**A table of minimum direct gap and volume per atom for crystals that contain potassium**

Using VASP 6.6.1 with r2SCAN, I calculated the minimum direct gap and volume per atom of 9 crystals that contain potassium, and these are the values. The mean atomic mass is taken from the formula and is not an output of the calculations.

| crystal | minimum direct gap (eV) | volume per atom (Å³) | mean atomic mass (u) |
|---|---|---|---|
| K2AgSbI6 (Fm-3m) | 1.65 | 42.6 | 106.92 |
| K4ZnBi2 (C222_1) | 0.88 | 41.0 | 91.39 |
| K6ZnTe4 (P6_3mc) | 1.99 | 39.2 | 73.67 |
| K3Sb (Fm-3m) | 1.33 | 37.8 | 59.76 |
| KCdP (P4/nmm) | 1.05 | 25.8 | 60.83 |
| KNaO (half-Heusler) | 2.58 | 18.1 | 26.03 |
| KN3 (P4/mmm) | 4.05 | 17.1 | 20.28 |
| K2TiF6 (P-3m1) | 5.43 | 14.3 | 26.67 |
| KLiH2O2 (P-4m2) | 4.12 | 11.5 | 13.34 |

The volume per atom and the minimum direct gap tend to run against each other: a larger volume per atom mostly comes with a smaller minimum direct gap. This does not hold for K2AgSbI6 and KCdP. With 42.6 Å³ against 25.8 Å³, K2AgSbI6 has the larger volume per atom, yet its minimum direct gap is larger: 1.65 eV against 1.05 eV. At the top of the range in minimum direct gap is K2TiF6 with 5.43 eV, at the bottom K4ZnBi2 with 0.88 eV.